# Table of density and density of states near the Fermi level for crystals with the rock-salt structure

The density and density of states near the Fermi level in this table were calculated for 9 crystals with the rock-salt structure with MS2. The calculations were run in GPAW.

| crystal | density (g/cm³) | DOS within 0.2 eV of the Fermi level (states/eV per atom) |
|---|---|---|
| LiO | 2.304 | 1.288 |
| PdTe | 9.356 | 0.575 |
| LaS | 5.642 | 0.533 |
| ZrO | 7.540 | 0.486 |
| ZnTe | 7.175 | 0.469 |
| TaC | 14.569 | 0.308 |
| ZrC | 6.641 | 0.140 |
| HfC | 12.802 | 0.131 |
| YP | 4.371 | 0.078 |

For the crystals listed, the density and the density of states near the Fermi level appear to be unrelated in any clear way.